Memo on lattice parameter c and volume per atom of crystals with the hcp structure

Below are the lattice parameter c and volume per atom for 12 crystals with the hcp structure. All values come from LDA calculations that I ran in GPAW 26.7.0.

<table>
<tr><th>crystal</th><th>c (Å)</th><th>volume per atom (Å³)</th></tr>
<tr><td>Be</td><td>3.53</td><td>7.628</td></tr>
<tr><td>Fe</td><td>3.82</td><td>9.614</td></tr>
<tr><td>Cu</td><td>4.10</td><td>10.990</td></tr>
<tr><td>Ru</td><td>4.22</td><td>13.029</td></tr>
<tr><td>Al</td><td>4.65</td><td>15.981</td></tr>
<tr><td>Ta</td><td>5.06</td><td>17.644</td></tr>
<tr><td>Hf</td><td>4.94</td><td>20.910</td></tr>
<tr><td>Zr</td><td>5.08</td><td>21.660</td></tr>
<tr><td>Sn</td><td>5.28</td><td>25.493</td></tr>
<tr><td>Pb</td><td>5.76</td><td>28.797</td></tr>
<tr><td>La</td><td>5.92</td><td>32.795</td></tr>
<tr><td>Ca</td><td>6.26</td><td>38.472</td></tr>
</table>

Sorting the table by volume per atom puts most crystals in a similar order by lattice parameter c, so a larger volume per atom usually means a larger lattice parameter c. One exception is Hf: its volume per atom is larger than that of Ta (20.910 Å³ against 17.644 Å³), yet its lattice parameter c is smaller (4.94 Å against 5.06 Å). I find the largest volume per atom for Ca, 38.472 Å³, and the smallest volume per atom for Be, 7.628 Å³. LDA usually gives volumes slightly smaller than measured, and so densities slightly too high.